## A comparison of formation energy and density for crystals of four elements

For this report, the formation energy and density of 11 crystals of four elements were calculated with PBEsol using VASP 6.6.1, and the results are collected in the following table.

```
crystal     structure  formation energy (eV/atom)  density (g/cm³)
CrW2MoC4         Pmm2                     -0.1534           11.955
ZrNbWC3          P3m1                     -0.5095            9.967
LuY3Zr4Hf8      P-6m2                      0.0676            9.926
Zr2WMo3N6          Cm                     -0.9224            9.680
GaTlTeSe           Cm                     -0.2796            6.909
Sr2TiTaO6      P4/mmm                     -3.1721            6.655
VMoSi3Ge         Amm2                     -0.4543            6.294
SrCrInO4         I4mm                     -2.0071            6.193
LaY2GaO6         P3m1                     -2.9950            6.133
LaScNb2O8         I-4                     -3.1663            5.628
Sc3AlInN5        I4mm                     -1.4005            5.220
```

In most cases, the crystals with a higher formation energy are also the ones whose density is higher, so the two properties tend to rise together. When Sc3AlInN5 and Sr2TiTaO6 are compared, the tendency is reversed: Sc3AlInN5 has the higher formation energy, -1.4005 eV/atom against -3.1721 eV/atom, yet its density is lower, 5.220 g/cm³ against 6.655 g/cm³.